# Mean nearest-neighbour distance and density in crystals that contain oxygen

Using LAMMPS and rigid-ion Morse, I worked out the mean nearest-neighbour distance and density of 13 crystals that contain oxygen. The results are gathered in the table. Unlike the other values, the mean atomic mass comes straight from the chemical formula.

| crystal | mean atomic mass (u) | mean nearest-neighbour distance (Å) | density (g/cm³) |
|---|---|---|---|
| SnO2 (fluorite) | 50.2 | 2.1962 | 7.67 |
| Zr3SnO8 (C2/m) | 43.4 | 2.0722 | 5.72 |
| Zn2CoO3 (Imm2) | 39.6 | 1.9658 | 5.59 |
| ZnNi4O5 (R-3m) | 38.0 | 2.0920 | 6.89 |
| ZnGeO3 (R32) | 37.2 | 1.9079 | 6.42 |
| ZrSiGe2O8 (Cmm2) | 32.7 | 1.8647 | 5.46 |
| Ti3SnO8 (C2/m) | 32.5 | 1.9603 | 4.99 |
| MgZnO2 (Fd-3m) | 30.4 | 2.0968 | 5.44 |
| ZrTi3O8 (P2) | 30.2 | 1.9242 | 4.59 |
| CaTiO3 (Pnma) | 27.2 | 2.0388 | 4.02 |
| LiTiFeO4 (Imm2) | 24.9 | 1.9366 | 4.22 |
| CaMgO2 (Fd-3m) | 24.1 | 2.2281 | 3.46 |
| TiSi3O8 (Cmmm) | 21.7 | 1.8333 | 4.06 |

The highest density in the table belongs to SnO2, at 7.67 g/cm³, and the lowest to CaMgO2, at 3.46 g/cm³. Crystals with a higher density mostly turn out to have a higher mean atomic mass as well. ZnNi4O5 and Zr3SnO8 break the pattern. With 6.89 g/cm³, ZnNi4O5 has the higher density (against 5.72 g/cm³ for Zr3SnO8), while its mean atomic mass of 38.0 u is lower than the 43.4 u of Zr3SnO8. The atoms of Zr3SnO8 are heavier on average, yet it is less dense than ZnNi4O5. The reason is that they take up more room: 12.592 Å³ per atom against 9.165 Å³. Density is the mean atomic mass divided by the volume per atom, so the extra volume more than cancels the extra mass. If I separate the 5 crystals that contain titanium from the others, their mean density comes to 4.38 g/cm³, compared with 5.83 g/cm³.